Computed values of the band gaps are given for 8 crystals that contain hydrogen. We used rev-vdW-DF2 within Quantum ESPRESSO. The mean atomic mass follows from the composition. It is not an output of the calculations.

```
crystal     structure  mean atomic mass (u)  band gap (eV)
MgB2H8          P-3m1                     5            4.7
As2PH5O10         P-1                    19            3.4
CdCuH2F2         Cmmm                    36            0.0
CuAsH4           Cmmm                    24            0.0
P3H5O10           P-1                    14            5.4
InAuH4           Cmmm                    53            0.0
TeH2O4     P2_12_12_1                    28            1.5
Sn2H2S           C2/m                    54            0.4
```

The 3 crystals that contain oxygen have a mean band gap of 3.4 eV. The remaining crystals average 1.0 eV. We observe an inverse trend between the mean atomic mass and the band gap. Exceptions may occur. Sn2H2S and CdCuH2F2 form an exception. Sn2H2S leads in mean atomic mass, with 54 u against 36 u. Its band gap is larger nonetheless, with 0.4 eV against 0.0 eV.